# Computed defect formation energy and maximum gap near the Fermi level for a set of hydrogen interstitials in crystals that contain oxygen

Listed below are 6 hydrogen interstitials in crystals that contain oxygen with their defect formation energy and maximum gap near the Fermi level. All values were computed with PBE+D3(BJ) using VASP.

| crystal | crystal structure | defect | defect formation energy (eV) | max. gap near the Fermi level (eV) |
|---|---|---|---|---|
| LaIO | P4/nmm | H interstitial, cell of 25 atoms | 2.754 | 3.142 |
| CdH2O2 | P-3m1 | H interstitial, +1% biaxial strain in the (0001) plane, cell of 46 atoms | 0.690 | 1.525 |
| SbOF | Pnma | H interstitial, cell of 25 atoms | 1.354 | 1.990 |
| ZnO | rock salt | H interstitial, cell of 33 atoms | 1.955 | 0.565 |
| HgO | P3_121 | H interstitial, cell of 25 atoms | -0.268 | 0.714 |
| Bi2SO5 | Aem2 | H interstitial, cell of 33 atoms | 2.345 | 2.255 |

No crystal in the table exceeds the maximum gap near the Fermi level of the H interstitial in LaIO, which is 3.142 eV. None falls below that of the H interstitial in ZnO, which is 0.565 eV. A larger maximum gap near the Fermi level generally goes with a higher defect formation energy. The H interstitial in CdH2O2 and the H interstitial in ZnO depart from this. The H interstitial in CdH2O2 has the larger maximum gap near the Fermi level (1.525 eV against 0.565 eV), yet its defect formation energy is lower (0.690 eV against 1.955 eV). All defects are taken as neutral, and their energies are for atoms exchanged with the pure elements.